For 11 crystals that contain selenium I computed the density and volume per atom using LDA as implemented in SIESTA. The values are collected below. Unlike the other columns, the mean atomic mass needs no calculation, since the formula fixes it.

```
crystal      structure  density (g/cm³)  volume per atom (Å³)  mean atomic mass (u)
Re4TeSe5S2        P3m1            9.778                 18.84                110.95
ZrPtSe4           C2/m            7.674                 21.72                100.36
PbSe2           rutile            6.710                 30.12                121.71
Pb2Bi2Se5        P-3m1            8.173                 27.70                136.36
Zn5HgSe6            Pm            5.942                 23.32                 83.44
VMoTe2Se2        P-6m2            7.154                 21.67                 93.34
AlInSe2             Cm            4.735                 26.28                 74.94
VSn2Te3SeS2       P3m1            6.143                 24.46                 90.47
AlGaTeSe2          R3m            5.537                 22.92                 76.45
Sb4Se3S3          P2/m            5.392                 25.26                 82.01
CoSe            P4/nmm            7.112                 16.10                 68.95
```

- The density ranges from 4.735 g/cm³ for AlInSe2 to 9.778 g/cm³ for Re4TeSe5S2.
- As a rule, a higher mean atomic mass goes with a higher density in this table.
- Zn5HgSe6 does not fit this: its mean atomic mass is higher than that of CoSe (83.44 u against 68.95 u), yet its density is lower (5.942 g/cm³ against 7.112 g/cm³).
- Zn5HgSe6 is less dense than CoSe despite its heavier atoms, because each atom occupies more volume (23.32 Å³ against 16.10 Å³).